### Comparing crystals that contain tantalum by formation energies

The following table holds results for 18 crystals that contain tantalum, namely their formation energies. These were computed with PBE in VASP. The mean atomic mass in the table is not a result of the calculations. It follows directly from the chemical formula.

```
crystal                mean atomic mass (u)  formation energy (eV/atom)
LuTaO4 (C2)                            70.0                       -3.24
Ca2TaFeO6 (I4/m)                       41.3                       -2.58
RbNaTa4O12 (F-43m)                     56.9                       -2.46
K4TaBiSb2O12 (I4/mmm)                  49.1                       -1.68
ZrTa2N3 (P-6)                          82.5                       -1.33
TaNb5N6 (P-6m2)                        60.8                       -1.14
Ta3Nb4N7 (I4/mmm)                      72.3                       -0.97
Ta3CN2 (Amm2)                          97.1                       -0.90
Hf3Ta2NbC6 (C2/m)                      88.5                       -0.86
Ta4Nb3C7 (R-3m)                        77.6                       -0.64
TaNb6P7 (R-3m)                         68.2                       -0.61
TaCrP2 (Imm2)                          73.7                       -0.60
Ta3Al2FeC (Fd-3m)                      95.0                       -0.54
TaGaSe4 (Cmmm)                         94.4                       -0.45
Ta3Si5Ge (C2)                          84.0                       -0.42
Ta2WC3 (P-3m1)                         97.0                       -0.35
ScTaNb2Re2 (Imm2)                     130.7                       -0.15
Ta7W (Im-3m)                          181.3                       -0.01
```

The formation energy ranges from -3.24 eV/atom for LuTaO4 to -0.01 eV/atom for Ta7W. Across most of the table, the crystals with a higher formation energy are also the ones with a higher mean atomic mass. ZrTa2N3 and TaNb6P7 are one counterexample. The formation energy of TaNb6P7 (-0.61 eV/atom) is higher than that of ZrTa2N3 (-1.33 eV/atom), but the mean atomic mass of TaNb6P7 (68.2 u) is lower than that of ZrTa2N3 (82.5 u). Among the crystals, 4 contain oxygen. Their mean formation energy is -2.49 eV/atom, compared with -0.64 eV/atom for the remaining ones.